Calculated bulk modulus and estimated Vickers hardness for crystals of four elements

The table lists bulk modulus and estimated Vickers hardness for 14 crystals of four elements, all calculated with PET-OMAD-S in UPET 0.3.1.

| crystal | structure | bulk modulus (GPa) | estimated Vickers hardness (GPa) |
|---|---|---|---|
| Al2GaIn3Sb6 | P3m1 | 45.39 | 3.4 |
| Al3GaSb3P | Amm2 | 55.64 | 4.3 |
| Ga7Sb3As3P | P1 | 58.45 | 5.2 |
| In8As4P3N | R3m | 60.80 | 4.1 |
| Al4Sb2AsP | Cm | 61.32 | 4.9 |
| Ga2InAs2P | Imm2 | 63.18 | 4.9 |
| Al2Ga2InP5 | Imm2 | 76.86 | 5.9 |
| Si4Ge4SnC | R3m | 77.75 | 5.4 |
| In5AsP2N2 | Cm | 79.96 | 5.2 |
| AlGaIn3N5 | Cm | 150.38 | 10.0 |
| AlGa3InN5 | R3m | 168.77 | 13.1 |
| Al2Ga3InN6 | P3m1 | 173.43 | 13.9 |
| Al2Ga3BN6 | P3m1 | 202.43 | 11.1 |
| SiGe4SnN8 | R3m | 231.57 | 23.6 |

The estimated Vickers hardness broadly follows the bulk modulus: a higher bulk modulus usually comes with a higher estimated Vickers hardness. Al4Sb2AsP goes against this: its bulk modulus is higher than that of Ga7Sb3As3P (61.32 GPa against 58.45 GPa), yet its estimated Vickers hardness of 4.9 GPa is lower than the 5.2 GPa of Ga7Sb3As3P. The 7 crystals that contain nitrogen have a mean bulk modulus of 152.48 GPa, the others one of 62.66 GPa.